## How crystals that contain vanadium compare in mean nearest-neighbour distance, formation energy and density

Calculations with optB88-vdW in SIESTA supply the mean nearest-neighbour distance, formation energy and density of 17 crystals that contain vanadium, which the following table sets side by side. Unlike the other columns, the mean atomic mass needs no calculation beyond the formula itself.

| crystal | structure | mean nearest-neighbour distance (Å) | mean atomic mass (u) | formation energy (eV/atom) | density (g/cm³) |
|---|---|---|---|---|---|
| V6FeNi | Pm-3 | 2.3798 | 52.52 | -0.187 | 6.9 |
| ZrTi2VSi4 | Cmmm | 2.6003 | 43.78 | -0.410 | 4.7 |
| VIr3 | P6_3/mmc | 2.6856 | 156.90 | -0.515 | 18.4 |
| VAl2SbO8 | P3m1 | 1.7473 | 29.55 | -2.227 | 2.1 |
| MgV2ZnF10 | C2 | 1.9331 | 27.25 | -3.128 | 3.6 |
| ZrV2 | cubic Laves | 2.7489 | 64.37 | 0.033 | 6.5 |
| V6CoNi | Pm-3 | 2.3892 | 52.91 | -0.195 | 7.0 |
| ScVSi2 | Pmn2_1 | 2.5036 | 38.02 | -0.550 | 4.0 |
| ScV2BrN2 | P-6m2 | 2.1185 | 42.46 | -1.348 | 5.3 |
| BiVO4 | I4_1/amd | 1.8489 | 53.99 | -2.203 | 6.0 |
| V2CdO6 | C2/m | 1.7956 | 34.48 | -2.530 | 4.8 |
| V2AgSbO6 | R3 | 1.9619 | 42.75 | -1.959 | 5.5 |
| VCoSi2 | Pmmm | 2.4908 | 41.51 | -0.218 | 5.7 |
| ScV2N2Cl | P-6m2 | 2.0880 | 35.05 | -1.498 | 4.7 |
| TaV2 | cubic Laves | 2.6651 | 94.28 | -0.099 | 10.4 |
| ScTaV2Re2 | Imm2 | 2.7106 | 116.70 | -0.310 | 12.0 |
| YVO4 | I4_1/amd | 1.8214 | 33.97 | -3.387 | 4.2 |

The mean nearest-neighbour distance ranges from 1.7473 Å for VAl2SbO8 up to 2.7489 Å for ZrV2. Crystals with a larger mean nearest-neighbour distance mostly have a higher formation energy as well. The trend does not hold for VIr3 and V6FeNi. The mean nearest-neighbour distance of VIr3 (2.6856 Å) exceeds that of V6FeNi (2.3798 Å), while the formation energy of VIr3 (-0.515 eV/atom) is lower than the -0.187 eV/atom of V6FeNi.